PBE calculations in the unnamed code give the densities of the 17 crystals of space group P4/mmm that contain molybdenum listed here. The mean atomic mass is not a calculated result but follows from the formula.

```
crystal   mean atomic mass (u)  density (g/cm³)
W3Mo                    161.87             16.7
HgMo                    148.27             13.7
WMo5                    110.60             11.6
Tl3MoSb2                158.77             10.0
CdMo                    104.18              9.8
Ta4Mo                   163.95              8.8
CrMoGe4                  73.08              8.2
In3Mo3Te                108.56              7.3
MoGe5                    76.52              7.3
MoP                      63.46              6.7
MoTe2                   117.05              6.7
SrMo                     91.78              6.6
Cu5Mo                    68.95              5.1
Ti5MoSi                  51.91              5.0
Be4Mo                    26.40              4.7
MgMoH4                   20.71              4.5
MoSi2                    50.71              4.4
```

The mean atomic mass mostly rises with the density: a higher density tends to mean a higher mean atomic mass. Exceptions exist. For CrMoGe4, the density is 8.2 g/cm³ and the mean atomic mass 73.08 u, for MoTe2 they are 6.7 g/cm³ and 117.05 u, so the density of CrMoGe4 is higher while its mean atomic mass is lower. MoTe2 has heavier atoms than CrMoGe4 and is still less dense. Each atom of MoTe2 occupies 29.1 Å³, each atom of CrMoGe4 only 14.7 Å³, and this difference in volume decides the density. The density is highest for W3Mo and lowest for MoSi2, at 16.7 g/cm³ and 4.4 g/cm³.